What follows is a table of 17 crystals of space group I4/mmm. For each, the electron–phonon coupling constant, c-axis product of resistivity and mean free path and density come from calculations with PBEsol, carried out in the unnamed code.

```
crystal   electron–phonon coupling λ  c-axis product of resistivity and mean free path (×10⁻¹⁶ Ω m²)  density (g/cm³)
Ti2VC3                          0.61                                                            11.3             5.34
SrGa4                           0.33                                                            45.3             5.93
CaPd2Si2                        0.43                                                            11.7             6.02
SrCu2Ge2                        0.32                                                             9.9             6.65
LuCu2Si2                        0.19                                                            16.3             8.06
LuRu2Si2                        0.31                                                             9.5             9.06
NiCu2                           0.13                                                             8.4             9.40
Cu2Ag                           0.15                                                             8.0             9.88
YOs2Si2                         0.33                                                             8.7            10.64
Nb2W                            0.63                                                             6.9            12.18
Cu3Au                           0.14                                                             7.4            12.55
AuPd3                           0.24                                                             7.7            14.16
AgPt2                           0.41                                                             9.3            17.79
Ta3W2                           0.49                                                             8.5            18.07
Pt2Rh                           0.55                                                             3.6            18.79
Au                              0.16                                                             8.5            19.24
PtRhIr2                         0.43                                                             4.2            20.04
```

On the whole, the density and the c-axis product of resistivity and mean free path move in opposite directions: where the density is higher, the c-axis product of resistivity and mean free path is usually smaller. The tendency does not hold everywhere. Compared with Nb2W, Au has a higher density (19.24 g/cm³ against 12.18 g/cm³) but a larger c-axis product of resistivity and mean free path (8.5 ×10⁻¹⁶ Ω m² against 6.9 ×10⁻¹⁶ Ω m²).